The table below lists the calculated ionisation energy, surface energy and electron affinity of 9 films with (100) faces. All values were obtained with r2SCAN in the unnamed plane-wave code.

```
crystal          crystal structure    film  ionisation energy (eV)  surface energy (J/m²)  electron affinity (eV)
InTlS2(100)                 I4/mcm  11.6 Å                   6.146                  0.218                    4.73
SrO2(100)                     Cmcm   7.7 Å                   4.293                  0.444                    1.36
GaInAg2Se4(100)                I-4   6.0 Å                   5.755                  0.589                    4.78
Li3SbO4(100)                I4/mmm  10.4 Å                   6.019                  0.730                    3.60
GaAlAs2(100)                Pmn2_1  10.1 Å                   5.404                  0.795                    4.27
Zn2GaNO2(100)               Cmc2_1   4.8 Å                   5.553                  1.020                    3.50
SrTiO3(100)                 I4/mcm   5.5 Å                   5.708                  1.067                    2.17
PbO2(100)                     Pbcn   5.1 Å                   7.701                  1.194                    6.78
Mg4Zn3O7(100)                 C2/m   9.5 Å                   4.428                  1.435                    2.28
```

Among these crystals, PbO2(100) has the largest electron affinity at 6.78 eV, while SrO2(100) has the smallest at 1.36 eV. There is a broad tendency for the ionisation energy to be higher in crystals whose electron affinity is larger. An exception is GaAlAs2(100): its electron affinity is larger than that of SrTiO3(100) (4.27 eV against 2.17 eV), yet its ionisation energy is lower (5.404 eV against 5.708 eV).